The table lists band gap and volume per atom for 12 crystals that contain selenium, calculated with revPBE+D3(BJ) in CP2K.

```
crystal	band gap (eV)	volume per atom (Å³)
BaSeO4 (F-43m)	3.3	19.182
AgSe3 (Im-3m)	0.0	20.296
LiGaSe2 (R3m)	0.1	22.214
ZnPbSe2 (R-3m)	0.0	22.988
GaIn2Cu3Se6 (P-4m2)	0.0	23.337
AlInSe3 (P6_3/mmc)	0.0	23.672
AgBiSe2 (P4/mmm)	0.0	24.018
In2Se3 (R-3m)	0.0	24.512
Cd2SeS (P3m1)	0.9	26.834
In2Se3 (P3m1)	0.0	29.280
CdHgTeSe (Pmm2)	0.0	31.660
K5NaSe3 (P-62m)	1.3	34.541
```

The largest volume per atom belongs to K5NaSe3 (34.541 Å³), the smallest volume per atom to BaSeO4 (19.182 Å³). Sorting by band gap gives no clear trend in volume per atom.